Tabulated mean nearest-neighbour distance, ionisation energy and minimum direct gap for films with (100) faces

In the table that follows, 9 films with (100) faces are listed together with their mean nearest-neighbour distance, ionisation energy and minimum direct gap, as calculated with r2SCAN+rVV10 in the unnamed plane-wave code.

```
crystal        crystal structure    film  mean nearest-neighbour distance (Å)  ionisation energy (eV)  minimum direct gap (eV)
BiVO4(100)                P4/nbm   5.6 Å                                1.799                     7.8                     2.82
HfTiO4(100)                 C2/m   5.1 Å                                1.936                     6.3                     3.38
Li3PS4(100)                I-42m   8.3 Å                                2.153                     6.0                     2.42
InAgS2(100)               Pna2_1  10.5 Å                                2.436                     5.9                     1.17
InTlS2(100)               I4/mcm   3.9 Å                                2.670                     5.9                     1.82
GaAg2BS4(100)                I-4   5.5 Å                                2.089                     5.6                     1.90
Bi2SO2(100)                 Pnnm   5.7 Å                                2.279                     5.4                     1.72
PbSe2(100)                I4/mcm  12.8 Å                                2.615                     4.9                     0.68
LaZnPO(100)               P4/nmm   6.0 Å                                2.316                     3.9                     1.11
```

- In general, a larger mean nearest-neighbour distance is accompanied by a smaller minimum direct gap, although the relation is not strict.
- Comparison of InTlS2(100) with LaZnPO(100) shows a departure from this pattern. The mean nearest-neighbour distance of InTlS2(100) is larger (2.670 Å compared with 2.316 Å), whereas its minimum direct gap is larger (1.82 eV compared with 1.11 eV).
- The largest mean nearest-neighbour distance in the table is found for InTlS2(100) (2.670 Å), and the smallest mean nearest-neighbour distance for BiVO4(100) (1.799 Å).